The table below lists the volume per atom, reflectance at 589 nm and extinction coefficient at 589 nm of 6 crystals of space group P4_2/mnm, as calculated with PBEsol in VASP.

| crystal | volume per atom (Å³) | reflectance at 589 nm (%) | extinction coefficient at 589 nm |
|---|---|---|---|
| BeO | 7.16 | 7.5 | 0.00 |
| LiO | 9.66 | 6.6 | 0.00 |
| BeS | 14.85 | 18.1 | 0.00 |
| NaO | 15.10 | 6.7 | 0.01 |
| Ta2PdO6 | 11.86 | 20.4 | 0.66 |
| In3Os | 22.35 | 46.5 | 1.62 |

No crystal in the table exceeds In3Os in volume per atom, which reaches 22.35 Å³ there, and none falls below BeO, at 7.16 Å³. As a rule, though not always, the crystals whose extinction coefficient at 589 nm is higher are also those whose volume per atom is larger. Compare Ta2PdO6 with BeS. The extinction coefficient at 589 nm of Ta2PdO6 is 0.66, that of BeS 0.00, and yet the volume per atom of Ta2PdO6 (11.86 Å³) is smaller than that of BeS (14.85 Å³).